## Computed densities of states near the Fermi level for crystals of space group Amm2

Table 1 lists the densities of states near the Fermi level of 8 crystals of space group Amm2, calculated at the PBE level with FLEUR MaX-R8.1. Structural relaxation had been carried out beforehand with r2SCAN. Mean atomic masses were taken from the formulas and are not results of the calculations.

\begin{tabular}{lrr}
\hline
crystal & DOS within 0.2 eV of the Fermi level (states/eV per atom) & mean atomic mass (u) \\
\hline
TiAl3CuPt & 0.5 & 64.6 \\
TiCu & 1.0 & 55.7 \\
Si7C & 0.1 & 26.1 \\
SiSn & 0.4 & 73.4 \\
InAlSb2 & 0.5 & 96.3 \\
TiTaNbRu3 & 0.8 & 104.2 \\
AlInBi2 & 0.4 & 139.9 \\
AgAu2Sn & 0.3 & 155.1 \\
\hline
\end{tabular}

The density of states near the Fermi level ranges from 0.1 states/eV per atom for Si7C to 1.0 states/eV per atom for TiCu. In the present data, mean atomic mass and density of states near the Fermi level vary largely independently of each other. Separating the 3 crystals that contain titanium from the rest gives mean densities of states near the Fermi level of 0.8 states/eV per atom and 0.3 states/eV per atom, respectively.